The table lists 17 crystals that contain aluminium together with their maximum zone-centre phonon frequency without LO shift and shear modulus. All values were calculated with PBEsol in Quantum ESPRESSO.

```
crystal      structure  max. phonon at Γ, no LO shift (cm⁻¹)  shear modulus (GPa)
AlCuGe    half-Heusler                                   277                 10.2
SrAl2Te4          I422                                   343                 17.4
InAlSb2           P3m1                                   305                 24.0
AlAg         NiAs type                                   280                 30.6
ScAlAg2        Heusler                                   239                 32.5
Li2AlPd          F-43m                                   439                 33.6
Al2SbP           P-4m2                                   385                 36.0
Al2GaP2N          Imm2                                   525                 55.6
Al3P2N            Imm2                                   655                 57.4
ZrAl3       Cu3Au type                                   329                 71.3
AlPt7            Fm-3m                                   215                 79.1
AlB3AsP3          P3m1                                   744                 91.4
NbAlO4          P2_1/c                                   730                 92.2
NbAlO4        P2_12_12                                   821                103.3
SrAl2C2          P-3m1                                   559                105.3
Al5GaN6           P31m                                   723                116.8
Sc2AlN3           Immm                                   625                159.7
```

Of all the crystals, Sc2AlN3 has the highest shear modulus, with 159.7 GPa. At the other end stands AlCuGe, with 10.2 GPa. Compare any two crystals in the table. In most cases, the one with the higher maximum zone-centre phonon frequency without LO shift also has the higher shear modulus. An exception to the trend: SrAl2Te4 has a higher maximum zone-centre phonon frequency without LO shift than AlPt7 (343 cm⁻¹ against 215 cm⁻¹), but a lower shear modulus (17.4 GPa against 79.1 GPa). The mean shear modulus depends on the group. It is 97.4 GPa for the 4 crystals that contain nitrogen. It is 55.9 GPa for those that do not.